## Calculated effective hole mass, effective electron mass, band gap and volume per atom of crystals that contain tin

The effective hole mass, effective electron mass, band gap and volume per atom shown here for 9 crystals that contain tin come from LDA calculations run in the unnamed code.

\begin{tabular}{lrrrrr}
\hline
crystal & structure & hole mass (mₑ) & electron mass (mₑ) & band gap (eV) & volume per atom (Å³) \\
\hline
Li8SnO6 & P6\_3cm & 1.9 & 0.6 & 2.520 & 9.346 \\
Ti3SnC4 & P-43m & 1.7 & 0.9 & 1.219 & 13.266 \\
MgSnO2 & P4mm & 1.6 & 0.5 & 1.460 & 16.824 \\
SiGeSn2O8 & Immm & 1.3 & 0.2 & 1.736 & 10.075 \\
MgAl2SnO6 & R32 & 0.7 & 0.3 & 1.699 & 9.277 \\
Si3SnC4 & P-43m & 0.6 & 0.6 & 1.752 & 11.328 \\
Ti2SnPb3O9 & Cm & 0.6 & 1.2 & 2.241 & 12.409 \\
Zr2SnPbO6 & Pmm2 & 0.5 & 0.4 & 1.513 & 13.918 \\
SnS2 & I-42d & 0.4 & 0.2 & 1.420 & 25.155 \\
\hline
\end{tabular}

There is a general tendency here: the volume per atom is mostly smaller where the band gap is larger. Ti2SnPb3O9 doesn't follow this tendency: its band gap is larger than that of MgAl2SnO6 (2.241 eV against 1.699 eV), yet its volume per atom is larger (12.409 Å³ against 9.277 Å³). Whether every one of these crystals can be made is not something these calculations show. A few exist only on paper.